Calculated substitution energy, change in volume per atom and density of states near the Fermi level of silver-doped crystals that contain aluminium

The table below lists the substitution energy, change in volume per atom and density of states near the Fermi level of 13 silver-doped crystals that contain aluminium, calculated with PBEsol in VASP.

```
crystal   crystal structure                                                                 defect  substitution energy (eV)  change in volume (%)  DOS within 0.4 eV of the Fermi level (states/eV per atom)
Al5Cd2               I4/mmm                                             Ag-doped, cell of 35 atoms                     −0.33                 −0.99                                                      0.374
Mg4AlSb                R-3m                                             Ag-doped, cell of 24 atoms                      0.01                 −0.96                                                      0.229
Mg2Al5               I4/mmm                                             Ag-doped, cell of 35 atoms                     −0.17                 −0.91                                                      0.370
AlPtMo6                Pm-3                                             Ag-doped, cell of 32 atoms                      2.16                  0.26                                                      0.652
Al3Pd2                 C2/m  Ag-doped, −1.5% biaxial strain in the (11-20) plane, cell of 30 atoms                      1.73                  0.45                                                      0.242
Li3MgAl4              P-4m2                                             Ag-doped, cell of 32 atoms                      0.11                  0.59                                                      0.334
AlPt                  P2_13                                             Ag-doped, cell of 32 atoms                      1.56                  0.60                                                      0.126
Al2Pt                I4/mmm      Ag-doped, +1% biaxial strain in the (001) plane, cell of 24 atoms                      2.44                  0.63                                                      0.396
Al2Cu                 P-3m1     Ag-doped, +2% biaxial strain in the (0001) plane, cell of 27 atoms                      0.17                  0.82                                                      0.297
AlCu                   R-3m                                             Ag-doped, cell of 32 atoms                      0.23                  1.31                                                      0.317
AlCuIr                 Pmmm                                             Ag-doped, cell of 24 atoms                      0.32                  1.48                                                      0.357
TiAl3Cu                P3m1                                             Ag-doped, cell of 30 atoms                      0.54                  1.65                                                      0.574
Al5Ni2             P6_3/mmc                                             Ag-doped, cell of 28 atoms                      2.40                  3.26                                                      0.337
```

Across these crystals, density of states near the Fermi level shows no clear dependence on substitution energy. Of all entries, Ag-doped AlPtMo6 has the highest density of states near the Fermi level at 0.652 states/eV per atom, while Ag-doped AlPt has the lowest at 0.126 states/eV per atom. For these neutral defects, the energies assume exchange of atoms with the pure elements.